Poisson's ratio, Young's modulus and Debye temperature of crystals that contain tin

For 12 crystals that contain tin we compute the Poisson's ratio, Young's modulus and Debye temperature with SevenNet-l3i5, using SevenNet, and collect the results in the table below.

```
crystal     structure  Poisson's ratio  Young's modulus (GPa)  elastic Debye temperature (K)
CuAgSn3          P3m1           0.4341                   22.3                          120.7
Ag2HgSnS4        Ama2           0.3759                   36.6                          179.4
Sn2Se3S          R-3m           0.2873                   36.8                          184.3
Cu2HgSnTe4       Ama2           0.3490                   37.5                          156.9
Au3Pd3Sn2        Pmm2           0.4430                   39.0                          130.7
SnSiO4             P2           0.1998                   41.9                          285.2
SrSnF4           R-3m           0.3264                   70.5                          311.5
Ge2SnS3         P-3m1           0.2882                   74.7                          299.2
SnSiO3             Cm           0.1942                   76.6                          358.0
TiGe4SnO12         C2           0.2682                  110.8                          437.5
Sn3N4           I-43d           0.2896                  116.0                          356.4
HfGe2SnO8         P-1           0.2768                  260.3                          563.4
```

On the whole, the Young's modulus grows with the Debye temperature, although the trend admits exceptions. Ag2HgSnS4 and Au3Pd3Sn2 depart from the trend. With a Debye temperature of 179.4 K, Ag2HgSnS4 exceeds Au3Pd3Sn2 (130.7 K), yet the Young's modulus of Ag2HgSnS4, 36.6 GPa, is lower than that of Au3Pd3Sn2, 39.0 GPa.